Crystals that contain selenium and their density and volume per atom

The table below lists the density and volume per atom of 11 crystals that contain selenium, as calculated with PBE in CP2K 2026.2. Of the quantities listed, only the mean atomic mass is obtained from the formula rather than from the calculations.

| crystal | structure | density (g/cm³) | mean atomic mass (u) | volume per atom (Å³) |
|---|---|---|---|---|
| Hg4Te3Se | Cm | 7.364 | 158 | 35.63 |
| Sn2Pb3Te3Se2 | I4mm | 7.024 | 140 | 33.09 |
| Y2Te2Se | P-6m2 | 4.709 | 102 | 36.11 |
| ZrHfSe4 | Pc | 6.902 | 98 | 23.48 |
| ZrWSe5 | I4mm | 3.837 | 96 | 41.42 |
| Ca2TeSe | P4/mmm | 3.990 | 72 | 29.83 |
| Zn3Se2S | P3m1 | 4.733 | 64 | 22.58 |
| Ge3SeS2 | Immm | 4.738 | 60 | 21.09 |
| Zn3SeS2 | P3m1 | 4.387 | 57 | 21.40 |
| Ba2ZnSeO6 | Fm-3m | 6.442 | 52 | 13.27 |
| W2SeO9 | Cmmm | 5.606 | 49 | 14.58 |

ZrWSe5 shows the largest volume per atom in the table (41.42 Å³), while the smallest belongs to Ba2ZnSeO6 (13.27 Å³). A tendency can be seen in the table: a larger volume per atom mostly comes with a higher mean atomic mass. Compare ZrWSe5 with Sn2Pb3Te3Se2. The volume per atom is larger for ZrWSe5 (41.42 Å³, against 33.09 Å³), while the mean atomic mass of ZrWSe5 is lower (96 u, against 140 u). Of the crystals in the table, 4 contain tellurium. Their mean volume per atom is 33.66 Å³, and that of the others 22.55 Å³. With volume per atom values of 35.63 Å³ and 36.11 Å³, Hg4Te3Se and Y2Te2Se are close in this respect. Their mean atomic masses, 158 u and 102 u, are not.